# Nitrogen vacancies in crystals that contain nitrogen and their calculated defect formation energy, outward shift of the neighbours and maximum shift of a host atom

Listed below are defect formation energy, outward shift of the neighbours and maximum shift of a host atom for 13 nitrogen vacancies in crystals that contain nitrogen. None of the values is measured, since all come from SevenNet-0 calculations in SevenNet.

| crystal | crystal structure | defect | defect formation energy (eV) | mean outward shift of neighbours (Å) | max. shift of a host atom (Å) |
|---|---|---|---|---|---|
| TiNb2MoN4 | P-6m2 | N vacancy (next to 3 Mo and 3 Nb), cell of 31 atoms | 2.154 | 0.02 | 0.04 |
| InN | rock salt | N vacancy, cell of 31 atoms | 1.750 | -0.07 | 0.07 |
| Zr2HfN3 | Cm | N vacancy (site 1 of 6), cell of 35 atoms | 3.258 | 0.00 | 0.08 |
| Si3Ge3N8 | R-3m | N vacancy (next to 3 Ge and 1 Si), cell of 27 atoms | 2.632 | -0.04 | 0.08 |
| Zr3HfTi2N6 | Cm | N vacancy (next to 2 Hf, 2 Ti and 2 Zr), cell of 35 atoms | 2.925 | 0.02 | 0.09 |
| AlGaIn4N6 | P3m1 | N vacancy (site 6 of 6), cell of 35 atoms | 0.973 | -0.13 | 0.15 |
| Sc4InN3 | P6_3/mmc | N vacancy (site 2 of 2), cell of 47 atoms | 4.125 | 0.14 | 0.17 |
| Ti2BrN2F | – | N vacancy (site 2 of 2), sheet, cell of 23 atoms | 2.398 | 0.14 | 0.19 |
| BN | zinc blende | N vacancy, cell of 31 atoms | 3.490 | 0.22 | 0.22 |
| ZnSiN2 | P3m1 | N vacancy (next to 1 Si), cell of 35 atoms | 1.751 | -0.16 | 0.23 |
| Sc3AlN4 | Cmmm | N vacancy (next to 1 Al and 5 Sc), cell of 31 atoms | 3.144 | 0.12 | 0.25 |
| Si2GeSn3N8 | Pm | N vacancy (site 1 of 8), cell of 27 atoms | 2.857 | 0.04 | 0.31 |
| ScAlN2 | Pna2_1 | N vacancy (site 2 of 2), cell of 31 atoms | 4.420 | 0.22 | 0.47 |

Of the crystals listed, the N vacancy in ScAlN2 has the highest defect formation energy, at 4.420 eV. The lowest defect formation energy belongs to the N vacancy in AlGaIn4N6, at 0.973 eV. The data show a tendency for the outward shift of the neighbours and the defect formation energy to move together. A crystal with a larger outward shift of the neighbours mostly has a higher defect formation energy. A counterexample is found in the N vacancy in Ti2BrN2F and the N vacancy in Zr2HfN3. With 0.14 Å against 0.00 Å, the N vacancy in Ti2BrN2F has the larger outward shift of the neighbours. With 2.398 eV against 3.258 eV, its defect formation energy is still lower than that of the N vacancy in Zr2HfN3. Averaged over the 3 crystals that contain scandium, the defect formation energy is 3.896 eV. For the rest of the table the mean is 2.419 eV.

The defects are neutral. Their energies refer to atoms exchanged with the pure elements.